### Longitudinal speed of sound, shear modulus and density computed for a set of crystals of space group I4/mmm

The longitudinal speed of sound, shear modulus and density of 8 crystals of space group I4/mmm were computed at the MACE-MPA-0 level with MACE. The table below collects the results.

```
crystal     longitudinal speed of sound (km/s)  shear modulus (GPa)  density (g/cm³)
Ta2NbCo2Cu                               4.472                 50.5           12.174
Hf2Ta3C5                                 6.844                226.5           13.690
MnCo4Ni2Pt                               5.633                106.4           10.537
CsRb5Br2O2                               3.083                 10.9            3.544
AlPd8                                    4.471                 45.7           10.660
Ni2CuIr                                  5.201                 93.5           12.721
Ba3Sn2O7                                 5.403                 61.0            6.573
Sr3Ca5                                   3.420                  6.4            2.052
```

As a tendency, the density was higher for crystals with a higher shear modulus. MnCo4Ni2Pt and Ta2NbCo2Cu did not follow this tendency. MnCo4Ni2Pt had the higher shear modulus of the two (106.4 GPa against 50.5 GPa), but its density of 10.537 g/cm³ was lower than the 12.174 g/cm³ of Ta2NbCo2Cu. Ba3Sn2O7 and AlPd8 formed a further exception: Ba3Sn2O7 had the higher shear modulus of the two (61.0 GPa against 45.7 GPa), yet its density of 6.573 g/cm³ was lower than the 10.660 g/cm³ of AlPd8. Hf2Ta3C5 had the highest density in the table (13.690 g/cm³), and Sr3Ca5 had the lowest density (2.052 g/cm³).